## How crystals of space group Cmmm differ in maximum atomic spin moment and formation energy

For 10 crystals of space group Cmmm, the maximum atomic spin moment and formation energy shown below come from calculations with PBE, run in GPAW. The mean atomic mass is not a result of the calculations. It follows directly from the chemical formula.

| crystal | max. spin moment of an atom (μB) | mean atomic mass (u) | formation energy (eV/atom) |
|---|---|---|---|
| Co3Ir | 1.893 | 92.25 | 0.04 |
| Fe4Co3Ni | 2.782 | 57.36 | −0.03 |
| Ni9PdPt2 | 0.781 | 85.40 | −0.03 |
| NbVSe4 | 1.328 | 76.62 | −0.60 |
| HfV2MoSe8 | 1.274 | 84.01 | −0.61 |
| BaSr2Ru3O9 | 1.306 | 50.65 | −1.74 |
| FeCoF4 | 3.637 | 31.80 | −1.80 |
| TaMoO4 | 2.173 | 56.82 | −2.19 |
| TiV2MoO8 | 1.286 | 31.14 | −2.34 |
| TiTaO4 | 0.441 | 48.80 | −2.83 |

- Looking at formation energy alone, Co3Ir leads with 0.04 eV/atom, and TiTaO4 trails with −2.83 eV/atom.
- Where the formation energy is higher, the mean atomic mass is mostly higher too.
- The tendency has exceptions, among them Fe4Co3Ni and HfV2MoSe8. Although the formation energy of Fe4Co3Ni is higher, at −0.03 eV/atom against −0.61 eV/atom, its mean atomic mass is lower: 57.36 u against 84.01 u.
- Among the 4 crystals that contain oxygen, the mean formation energy is −2.27 eV/atom. For all the others it is −0.51 eV/atom.

Whether all of these crystals can be made is a question such calculations do not answer, and a few exist only on paper.